We calculated the lattice parameter c and density of 11 crystals with the rutile structure with PBEsol, running the calculations in the unnamed code. The table gathers the results. The mean atomic mass in the table is not a result of the calculations. It follows directly from the chemical formula.

| crystal | mean atomic mass (u) | c (Å) | density (g/cm³) |
|---|---|---|---|
| WO2 | 71.95 | 2.6707 | 10.931 |
| W2N | 127.23 | 2.8411 | 17.161 |
| NbO2 | 41.63 | 2.8854 | 5.932 |
| Mo2N | 68.64 | 2.9159 | 9.387 |
| TiO2 | 26.62 | 2.9390 | 4.281 |
| PtO2 | 75.69 | 3.1979 | 11.568 |
| MnF2 | 30.98 | 3.2729 | 4.003 |
| Zr2N | 65.48 | 3.2734 | 6.915 |
| OsS2 | 84.78 | 3.6686 | 8.253 |
| RhS2 | 55.68 | 3.6728 | 5.390 |
| IrS2 | 85.45 | 3.6871 | 8.233 |

Of all the crystals listed, W2N has the highest density and MnF2 the lowest density, with 17.161 g/cm³ and 4.003 g/cm³. As a rough rule, crystals with a higher density also tend to have a higher mean atomic mass. Not every pair follows this rule. WO2 has a higher density than IrS2 (10.931 g/cm³ against 8.233 g/cm³), yet its mean atomic mass is lower: 71.95 u against 85.45 u. Even with heavier atoms, IrS2 ends up less dense than WO2. The larger volume per atom explains this fully, since it is 17.2 Å³ for IrS2 and 10.9 Å³ for WO2. Averaged over the 3 crystals that contain nitrogen, the density is 11.154 g/cm³, compared with 7.324 g/cm³ for the remaining crystals.